# Crystals that contain nickel: linear thermal expansion coefficient at 300 K, elastic constant C11, Debye temperature and heat capacity at 300 K

For 11 crystals that contain nickel, the linear thermal expansion coefficient at 300 K, elastic constant C11, Debye temperature and heat capacity at 300 K given below were calculated with PET-OMAD-S, using UPET.

| crystal | structure | linear thermal expansion at 300 K (×10⁻⁶/K) | C11 (GPa) | elastic Debye temperature (K) | isobaric heat capacity at 300 K (J/(K·mol of atoms)) |
|---|---|---|---|---|---|
| MgNi3C | Pm-3m | 10.28 | 352.4 | 508 | 21 |
| MgNi3B | Pm-3m | 10.57 | 331.6 | 469 | 21 |
| NiS | R3m | 10.28 | 233.0 | 467 | 23 |
| AlNiCu | P3m1 | 14.36 | 229.7 | 432 | 23 |
| NiAsSe | P2_13 | 12.27 | 200.6 | 363 | 24 |
| LiNi2P2 | I4/mmm | 13.12 | 199.0 | 422 | 22 |
| AlNi | CsCl type | 14.04 | 187.7 | 468 | 23 |
| ZrNi2Sn | Heusler | 16.36 | 186.1 | 312 | 25 |
| NiSb | NiAs type | 16.06 | 174.6 | 317 | 25 |
| ScNi | CsCl type | 13.03 | 160.4 | 386 | 24 |
| NiGe2 | fluorite | 15.63 | 159.9 | 277 | 24 |

The Debye temperature is highest for MgNi3C, at 508 K, and lowest for NiGe2, at 277 K. The heat capacity at 300 K tends to fall as the Debye temperature rises across the table. Although NiS has a higher Debye temperature than LiNi2P2 (467 K and 422 K), its heat capacity at 300 K of 23 J/(K·mol of atoms) is higher than the 22 J/(K·mol of atoms) of LiNi2P2.